### Elastic constant C13, Young's modulus and mean nearest-neighbour distance across crystals that contain niobium

UPET calculations at the PET-MAD-S 1.6 level gave the elastic constant C13, Young's modulus and mean nearest-neighbour distance of the 13 crystals that contain niobium listed here.

```
crystal       structure  C13 (GPa)  Young's modulus (GPa)  mean nearest-neighbour distance (Å)
Li2TaNbN2Cl2      P-6m2         13                    102                               2.2683
HfNbV4             R-3m        101                    130                               2.6666
Sc2Nb2Al3        P6/mmm         60                    174                               2.7251
Ti7NbS8           P-6m2         84                    199                               2.4868
NbAl6W           P4/mmm         50                    216                               2.6934
NbPtRh2          P4/mmm        176                    331                               2.7437
Ta4NbC5            R-3m        189                    344                               2.2284
TaNbCN             P321        137                    396                               2.1057
NbVCN              P3m1         81                    425                               2.1228
Ta2NbV3N6           P-6        137                    478                               1.9708
TiNb2MoN4         P-6m2        122                    479                               2.1632
TaNb4VN6          P-62m        115                    490                               2.1952
NbW4MoC6          P-6m2        150                    512                               2.2019
```

As a rule, a larger mean nearest-neighbour distance goes with a lower Young's modulus in this table. NbPtRh2 runs against this: its mean nearest-neighbour distance is larger than that of Li2TaNbN2Cl2 (2.7437 Å against 2.2683 Å), but its Young's modulus is higher (331 GPa against 102 GPa). Ta4NbC5 and NbW4MoC6 have nearly the same mean nearest-neighbour distance (2.2284 Å and 2.2019 Å) but clearly different Young's modulus: 344 GPa against 512 GPa. NbW4MoC6 has the highest Young's modulus in the table (512 GPa), and Li2TaNbN2Cl2 has the lowest (102 GPa). Mean Young's modulus: 419 GPa for the 4 crystals that contain carbon, 289 GPa for the rest.